For 9 crystals of four elements, the volume per atom and longitudinal speed of sound given here were obtained from calculations with PET-OMAD-S, performed in UPET.

```
crystal	structure	volume per atom (Å³)	longitudinal speed of sound (km/s)
Hf3Ti2NbN6	C2/m	10.6	6.68
YScIn2N4	Pm	12.6	6.61
ZrNiRuSi2	I-4m2	14.3	6.44
Ag2AsPN4	I-4	11.8	5.98
Ti2TaMoSi4	Pmm2	14.7	5.97
ZnSiAsP	I2_12_12_1	20.0	5.86
AlGaIn2S6	R3	19.7	5.33
Cd2Sn2AsP3	C2	25.7	4.41
TlBiTeSe	C2/m	30.9	2.67
```

Of all the entries, TlBiTeSe shows the largest volume per atom (30.9 Å³), while Hf3Ti2NbN6 shows the smallest volume per atom (10.6 Å³). The longitudinal speed of sound and the volume per atom vary largely in opposite directions: a higher longitudinal speed of sound usually coincides with a smaller volume per atom. One deviation concerns YScIn2N4 and Ag2AsPN4. The longitudinal speed of sound is higher for YScIn2N4, at 6.61 km/s against 5.98 km/s, but the volume per atom of YScIn2N4, 12.6 Å³, is larger than that of Ag2AsPN4, 11.8 Å³. A comparison of averages gives a mean volume per atom of 11.7 Å³ for the 3 crystals that contain nitrogen, against 20.9 Å³ for all other entries.